Calculated values of the gap between filled and empty levels and maximum atomic spin moment for 12 point defects in crystals that contain molybdenum are summarized below. The calculations used HSE06 as implemented in VASP 6.6.1. The calculations start from structures that had been relaxed with r2SCAN+rVV10.

| crystal | crystal structure | defect | gap between filled and empty levels (eV) | max. spin moment of an atom (μB) |
|---|---|---|---|---|
| MoO3 | Pnma | 12.5% Mn | 1.82 | 1.17 |
| W2Mo2TeSe7 | Cm | Mo-on-Se antisite (site 1 of 7), cell of 24 atoms | 0.94 | 2.06 |
| WMo3Se8 | Pmm2 | Mo-on-Se antisite (site 4 of 4), cell of 24 atoms | 0.92 | 2.25 |
| WMo3Te5S3 | Cm | F-doped, cell of 24 atoms | 0.64 | 0.94 |
| Mo2Te3Se | P3m1 | Te vacancy (site 3 of 3), cell of 23 atoms | 0.32 | 0.04 |
| MoSe2 | P6_3/mmc | Co-doped, cell of 24 atoms | 0.16 | 1.90 |
| MoS2 | P6_3/mmc | Co-doped, cell of 24 atoms | 0.04 | 1.85 |
| MoTe2 | P6_3/mmc | Sn-doped, cell of 24 atoms | 0.00 | 0.00 |
| WMoTe4 | P-6m2 | Sc-doped, cell of 24 atoms | 0.00 | 0.36 |
| Mo2TeSe2S | P3m1 | 25% Cl | 0.00 | 0.87 |
| WMoSe4 | P-6m2 | Ga-doped, cell of 24 atoms | 0.00 | 0.11 |
| WMo2Te4Se2 | P-6m2 | H interstitial, cell of 37 atoms | 0.00 | 0.53 |

The maximum atomic spin moment ranges from 0.00 μB for Sn-doped MoTe2 to 2.25 μB for the Mo-on-Se antisite in WMo3Se8. As a rule, though not without exceptions, the crystals with the larger maximum atomic spin moments also show the larger gaps between filled and empty levels. Compared with the Te vacancy in Mo2Te3Se, Mo2TeSe2S with 25% Cl has a larger maximum atomic spin moment (0.87 μB versus 0.04 μB) but a gap between filled and empty levels that is smaller (0.00 eV versus 0.32 eV), contrary to the general tendency.